## Computed formation energy, mean nearest-neighbour distance and density in crystals of three elements

Using VASP with PBEsol, I calculated the formation energy, mean nearest-neighbour distance and density of 10 crystals of three elements, as listed below. The mean atomic mass was derived from the formula rather than from the runs.

\begin{tabular}{lrrrrr}
\hline
crystal & structure & formation energy (eV/atom) & mean nearest-neighbour distance (Å) & density (g/cm³) & mean atomic mass (u) \\
\hline
TiTa2C3 & C2/m & -0.7995 & 2.18 & 11.6 & 74.3 \\
Co4SiGe & R-3m & -0.0847 & 2.26 & 7.6 & 56.1 \\
TlSb2P3 & P-6m2 & 0.3061 & 2.55 & 5.5 & 90.1 \\
TiRu2W & P4/mmm & -0.2675 & 2.62 & 12.6 & 108.5 \\
Ga4InSb5 & I-4m2 & -0.0990 & 2.67 & 5.6 & 100.3 \\
Li6PtPb2 & P-62m & -0.3082 & 2.70 & 6.7 & 72.3 \\
InCu2Au & P4/mmm & -0.0633 & 2.72 & 12.1 & 109.7 \\
ZrHf3Se8 & Cmmm & -0.9901 & 2.73 & 7.8 & 104.9 \\
CdHg5Sb4 & P-42m & 0.2041 & 2.92 & 8.7 & 160.2 \\
CaHgAs & P-62m & -0.6662 & 2.94 & 7.4 & 105.2 \\
\hline
\end{tabular}

There was a general tendency for a larger mean nearest-neighbour distance to go with a higher mean atomic mass. Li6PtPb2 and TlSb2P3 did not fit this. The mean nearest-neighbour distance of Li6PtPb2 was larger (2.70 Å against 2.55 Å), but its mean atomic mass was lower, 72.3 u against 90.1 u. The smallest mean nearest-neighbour distance belonged to TiTa2C3 (2.18 Å) and the largest mean nearest-neighbour distance to CaHgAs (2.94 Å).